Calculated band gaps for crystals with the antifluorite structure

I calculated the band gaps for 15 crystals with the antifluorite structure with r2SCAN, using GPAW, and put the results in the table below. For the geometries, I used structures that had already been relaxed with PBEsol, a different method. The mean atomic mass doesn't come out of the calculations at all. It is fixed by the formula.

```
crystal	band gap (eV)	mean atomic mass (u)
Al2Au	0.000	83.64
Ti2Co	0.000	51.56
Ti2Ni	0.000	51.48
Al2Pt	0.000	83.01
Rh2P	0.000	78.93
V2Ni	0.000	53.53
Hf2Ni	0.000	138.56
Mg2Sn	0.233	55.77
Mg2Si	0.444	25.56
Sr2Si	0.496	67.78
Ca2Si	0.753	36.08
K2Se	2.633	52.39
Na2Se	2.661	41.65
Li2Se	3.455	30.95
Li2S	3.858	15.31
```

As a rule, a larger band gap goes along with a lower mean atomic mass in this table, though it doesn't hold for every pair. One exception is Sr2Si compared with Ti2Ni: the band gap of Sr2Si is larger (0.496 eV against 0.000 eV), but its mean atomic mass is higher, at 67.78 u against 51.48 u. Going down the group in Mg2Si 0.444 eV, Ca2Si 0.753 eV, Sr2Si 0.496 eV, the band gap doesn't follow one direction all the way. Split the table by whether the crystals contain selenium: the 3 that do average 2.916 eV in band gap, the others 0.482 eV.